Table of maximum gap near the Fermi level, distance to the site's neighbours, change in volume per atom and substitution energy for point defects in crystals that contain aluminium

For 9 point defects in crystals that contain aluminium, the maximum gap near the Fermi level, distance to the site's neighbours, change in volume per atom and substitution energy were calculated with PBE in VASP and are given in the table.

```json
[
  {"crystal": "ScAl3N4", "crystal structure": "Pmm2", "defect": "Pb-doped, cell of 32 atoms", "max. gap near the Fermi level (eV)": 2.007, "mean distance to neighbours (Å)": 2.28, "change in volume (%)": 4.22, "substitution energy (eV)": 5.9},
  {"crystal": "Al7As4P3", "crystal structure": "C2", "defect": "Mg-doped, cell of 28 atoms", "max. gap near the Fermi level (eV)": 1.480, "mean distance to neighbours (Å)": 2.56, "change in volume (%)": 1.15, "substitution energy (eV)": 1.0},
  {"crystal": "AlCuTe2", "crystal structure": "I-42d", "defect": "Hg-doped, cell of 32 atoms", "max. gap near the Fermi level (eV)": 0.882, "mean distance to neighbours (Å)": 2.83, "change in volume (%)": 1.01, "substitution energy (eV)": 1.0},
  {"crystal": "Al2O3", "crystal structure": "R3m", "defect": "Ge-doped, cell of 35 atoms", "max. gap near the Fermi level (eV)": 2.615, "mean distance to neighbours (Å)": 1.95, "change in volume (%)": 2.57, "substitution energy (eV)": 6.4},
  {"crystal": "ScAlN2", "crystal structure": "R-3m", "defect": "Si-doped, cell of 28 atoms", "max. gap near the Fermi level (eV)": 0.759, "mean distance to neighbours (Å)": 2.00, "change in volume (%)": -1.27, "substitution energy (eV)": 1.8},
  {"crystal": "Al3InAs4", "crystal structure": "P-43m", "defect": "Ge-doped, cell of 32 atoms", "max. gap near the Fermi level (eV)": 0.681, "mean distance to neighbours (Å)": 2.58, "change in volume (%)": 1.03, "substitution energy (eV)": 1.7},
  {"crystal": "YAl3N4", "crystal structure": "C2/m", "defect": "Ga-doped, cell of 32 atoms", "max. gap near the Fermi level (eV)": 1.865, "mean distance to neighbours (Å)": 2.19, "change in volume (%)": 0.15, "substitution energy (eV)": 2.2},
  {"crystal": "AlP", "crystal structure": "zinc blende", "defect": "Hg-doped, cell of 54 atoms", "max. gap near the Fermi level (eV)": 1.401, "mean distance to neighbours (Å)": 2.54, "change in volume (%)": 0.77, "substitution energy (eV)": 2.6},
  {"crystal": "AlBN2", "crystal structure": "P3m1", "defect": "Mg-doped, cell of 36 atoms", "max. gap near the Fermi level (eV)": 4.127, "mean distance to neighbours (Å)": 1.94, "change in volume (%)": 1.11, "substitution energy (eV)": 3.5}
]
```

The maximum gap near the Fermi level ranges from 0.681 eV for Ge-doped Al3InAs4 to 4.127 eV for Mg-doped AlBN2. Where the substitution energy is higher, the maximum gap near the Fermi level is usually larger too. Si-doped ScAlN2 does not follow this tendency. Compared with Mg-doped Al7As4P3, it has the higher substitution energy (1.8 eV against 1.0 eV), but the smaller maximum gap near the Fermi level (0.759 eV against 1.480 eV). The defects are neutral, and their energies refer to atoms exchanged with the pure elements.